**Computed minimum direct gaps: crystals that contain aluminium**

The minimum direct gaps of 10 crystals that contain aluminium in this table come from rSCAN calculations in Quantum ESPRESSO. The crystal structures were relaxed beforehand with PBEsol. Mean atomic mass is fixed by the formula, so it is not a result of these calculations.

| crystal | minimum direct gap (eV) | mean atomic mass (u) |
|---|---|---|
| AlN (wurtzite) | 4.667 | 20.5 |
| Y6ScAlN8 (P2/m) | 0.576 | 44.8 |
| La2ScAlO6 (P4/mmm) | 3.322 | 44.6 |
| ScAlN2 (P-3m1) | 1.781 | 25.0 |
| YAlO3 (cubic perovskite) | 4.050 | 32.8 |
| LiAlH4 (P-43m) | 5.821 | 6.3 |
| YAlO3 (P3m1) | 3.757 | 32.8 |
| YAlO3 (P6_3/mmc) | 4.617 | 32.8 |
| AlF3 (R-3c) | 8.736 | 21.0 |
| La2ScAlO6 (I4/m) | 3.941 | 44.6 |

The minimum direct gap is largest for AlF3, at 8.736 eV, and smallest for Y6ScAlN8, at 0.576 eV. Crystals with a larger minimum direct gap mostly have a lower mean atomic mass. An exception: La2ScAlO6 (I4/m) has a larger minimum direct gap than ScAlN2 (3.941 eV against 1.781 eV), while its mean atomic mass is higher (44.6 u against 25.0 u). The 4 crystals that contain scandium have a mean minimum direct gap of 2.405 eV, the others one of 5.275 eV.